Below, the table shows the volume per atom and elastic constant C44 of 13 crystals that contain niobium, as we calculate them with PET-OMat-S in UPET 0.3.1.

| crystal | structure | volume per atom (Å³) | C44 (GPa) |
|---|---|---|---|
| NbMo2 | cubic Laves | 17.3 | 39.8 |
| ZrTi3Nb2N6 | P3m1 | 10.5 | 167.8 |
| K2NbBiO6 | P4/mmm | 14.4 | 65.7 |
| HfTiTa2Nb2C6 | P3m1 | 11.3 | 201.2 |
| TiTaNbCo9 | P4mm | 11.8 | 155.0 |
| RbNbN2 | R-3m | 15.0 | 43.3 |
| TiNbAl10 | P312 | 16.3 | 79.2 |
| TaNbCo4 | F-43m | 12.6 | 129.8 |
| TaNb2Cr3C6 | P-6 | 10.9 | 115.5 |
| NbSi2 | I4/mmm | 14.9 | 146.8 |
| NbAlRhRu | P4mm | 14.9 | 89.9 |
| Sr2NbVO6 | P4/mmm | 13.1 | 78.1 |
| NbCo3 | Cu3Au type | 12.1 | 148.4 |

The volume per atom ranges from 10.5 Å³ for ZrTi3Nb2N6 up to 17.3 Å³ for NbMo2. Most crystals follow one pattern here: the higher the elastic constant C44, the smaller the volume per atom. NbCo3 does not follow this trend. Its elastic constant C44 is higher than that of TaNb2Cr3C6 (148.4 GPa against 115.5 GPa), but its volume per atom is larger (12.1 Å³ against 10.9 Å³). Averaged over the 4 crystals that contain tantalum, the volume per atom is 11.7 Å³. For the remaining crystals, the mean is 14.3 Å³.